The table below lists the elastic constant C11, elastic constant C33 and elastic constant C44 of 19 crystals of space group P3m1, calculated with PBE in the unnamed plane-wave code.

```
crystal     C11 (GPa)  C33 (GPa)  C44 (GPa)
Si5GeC6           466      510.8      152.7
InB3N4            399      574.2      126.4
YAlInN3           303      361.5       79.4
MgSiN2            284      309.1       58.9
Al3GaIn2N6        276      327.6       69.2
Al3CuPt           204      292.0       67.5
GaInAs2N4         149      171.3       51.9
CaTiSeO2          138      163.3       59.5
Ga3As2P           132      141.0       39.3
SiGe11            128      147.5       37.8
AlIn2P3           120      130.8       31.0
Si2Ge2PbC         119       85.3        4.0
InBP2             118      245.8       40.3
ZnCuS2            115      129.6       20.1
Si3Ge3Sn2         107      138.0       32.3
In4SbP3            84      104.0       21.2
Mg6TeSe5           64       65.4       13.5
MgZnCdTe3          59       67.0       12.7
SiPb3Se            38       24.8        3.3
```

Si5GeC6 has the highest elastic constant C11 in the table, 466 GPa, and SiPb3Se the lowest, 38 GPa. The elastic constant C33 and the elastic constant C11 broadly follow each other in this table: where one is higher, the other is mostly higher. Compare InBP2 and Ga3As2P: InBP2 has a higher elastic constant C33, 245.8 GPa against 141.0 GPa, and still its elastic constant C11 of 118 GPa is lower than the 132 GPa of Ga3As2P. The 5 crystals that contain nitrogen have a mean elastic constant C11 of 282 GPa, the others one of 135 GPa.